The table lists mean nearest-neighbour distance and formation energy for 9 crystals of 5 elements, calculated with r2SCAN in VASP.

```
crystal         structure  mean nearest-neighbour distance (Å)  formation energy (eV/atom)
Sc6Al3GaIn2N12        P-1                                2.159                     -1.3755
AlGa2In2As3P2          Cm                                2.442                     -0.4593
HfTiTaNbN4             P2                                2.157                     -1.5558
BaSrHfSnO6          F-43m                                2.229                     -3.1300
NiPt4WMoSi5            Pm                                2.426                     -0.4467
Al2In4B2Sb7As        Amm2                                2.484                      0.0045
CsKHfH6O6              R3                                1.301                     -1.8164
Mg2Ge2Te3Se2S          Cm                                2.610                     -0.4411
CsRbPdIBr5           Imm2                                2.807                     -1.2534
```

- The table shows a tendency for the mean nearest-neighbour distance to be larger in crystals whose formation energy is higher.
- The tendency does not hold in every case. Compare HfTiTaNbN4 and BaSrHfSnO6: the former has the higher formation energy (-1.5558 eV/atom against -3.1300 eV/atom), but its mean nearest-neighbour distance is smaller (2.157 Å against 2.229 Å).
- Formation energy: -0.4467 eV/atom (NiPt4WMoSi5) against -1.2534 eV/atom (CsRbPdIBr5). Mean nearest-neighbour distance: 2.426 Å (NiPt4WMoSi5) against 2.807 Å (CsRbPdIBr5). Here too the formation energy of NiPt4WMoSi5 is higher and its mean nearest-neighbour distance is smaller, contrary to the tendency.